**Crystals of space group P6_3/mmc: density and formation energy**

This table gives density and formation energy for 10 crystals of space group P6_3/mmc, all values calculated with LDA in CP2K.

| crystal | density (g/cm³) | formation energy (eV/atom) |
|---|---|---|
| Zr2CS | 6.40 | -1.593 |
| InTlS2 | 6.99 | -0.647 |
| ScAlO3 | 3.69 | -3.249 |
| NaBiO2 | 5.92 | -1.152 |
| BAs | 4.05 | 0.438 |
| AlP | 2.53 | -0.356 |
| BN | 2.35 | -1.572 |
| HgSe | 8.60 | -0.081 |
| BP | 2.25 | 0.007 |
| BSb | 4.91 | 0.889 |

Of the crystals listed, HgSe has the highest density (8.60 g/cm³) and BP the lowest density (2.25 g/cm³). Here density gives no clear indication of formation energy. Crystals that contain boron, 4 in number, average a density of 3.39 g/cm³, the others 5.69 g/cm³.